Crystals of space group P3m1: elastic constant C11 and shear modulus

The elastic constant C11 and shear modulus shown here for 7 crystals of space group P3m1 come from PET-OMAD-S calculations run in UPET.

```
crystal,C11 (GPa),shear modulus (GPa)
W5MoN6,356.2,87.3
GaInB2N4,269.1,77.8
Al2GaAs2N,122.7,32.9
Ca2Mg4Bi3Sb,73.0,24.6
Si7Sn5,96.5,24.5
MgCd5Se3S3,75.4,15.1
MgHg2SeS2,78.8,13.7
```

With 356.2 GPa, W5MoN6 has the highest elastic constant C11 listed, while Ca2Mg4Bi3Sb has the lowest at 73.0 GPa. The table shows a tendency for a higher shear modulus to go along with a higher elastic constant C11. Ca2Mg4Bi3Sb and MgHg2SeS2 go against this tendency. The shear modulus of Ca2Mg4Bi3Sb is higher (24.6 GPa against 13.7 GPa), but its elastic constant C11 is lower (73.0 GPa against 78.8 GPa). Of the crystals in the table, 3 contain nitrogen. Their mean elastic constant C11 is 249.3 GPa, while the remaining ones average 80.9 GPa.